# Calculated density and formation energy of crystals of space group R-3m that contain mercury

The table lists 13 crystals of space group R-3m that contain mercury with their density and formation energy. We calculate all values with PBEsol in VASP.

| crystal | density (g/cm³) | formation energy (eV/atom) |
|---|---|---|
| Hg4P | 12.9 | 0.285 |
| Hg5Se2S3 | 9.8 | -0.073 |
| LiHg | 9.0 | -0.295 |
| HgPbSe2 | 9.2 | -0.298 |
| Sr2InTlHg4 | 10.3 | -0.451 |
| HgPbTe2 | 9.2 | -0.180 |
| Li4HgP2 | 3.7 | -0.531 |
| BaHgSe2 | 4.7 | -1.017 |
| BaHgTe2 | 7.1 | -0.739 |
| HgPbS2 | 8.6 | -0.288 |
| ZnHgSe2 | 8.5 | -0.236 |
| Hg4SnS5 | 8.6 | -0.166 |
| SrHg2As2 | 7.8 | -0.335 |

Crystals with a higher formation energy mostly have a higher density as well. An exception is Hg4SnS5 against Sr2InTlHg4. Its formation energy is higher (-0.166 eV/atom against -0.451 eV/atom), yet its density is lower (8.6 g/cm³ against 10.3 g/cm³).